Calculated band gaps of crystals of space group Imm2 that contain selenium

This table brings together 7 crystals of space group Imm2 that contain selenium and reports their band gaps, which we compute with PBE in the unnamed plane-wave code. The mean atomic mass in the table follows from the formula and not from the calculations.

```json
[
  {"crystal": "Zn2BeSe3", "band gap (eV)": 1.86, "mean atomic mass (u)": 62.78},
  {"crystal": "Be3TeSe2", "band gap (eV)": 2.08, "mean atomic mass (u)": 52.10},
  {"crystal": "Be3Te2Se", "band gap (eV)": 1.95, "mean atomic mass (u)": 60.20},
  {"crystal": "MoSe", "band gap (eV)": 0.00, "mean atomic mass (u)": 87.46},
  {"crystal": "ZnCd2SeS2", "band gap (eV)": 1.03, "mean atomic mass (u)": 72.22},
  {"crystal": "Zn2Be3Se5", "band gap (eV)": 2.38, "mean atomic mass (u)": 55.27},
  {"crystal": "Cd3SeS2", "band gap (eV)": 0.78, "mean atomic mass (u)": 80.05}
]
```

As a rule, the crystals with the larger band gap show the lower mean atomic mass. Zn2Be3Se5 and Be3TeSe2 run against this trend: Zn2Be3Se5 has the larger band gap (2.38 eV against 2.08 eV), yet its mean atomic mass is higher, 55.27 u against 52.10 u. Zn2Be3Se5 has the largest band gap in the table, 2.38 eV, and MoSe the smallest, 0.00 eV.

Measured band gaps are usually larger than those that PBE gives.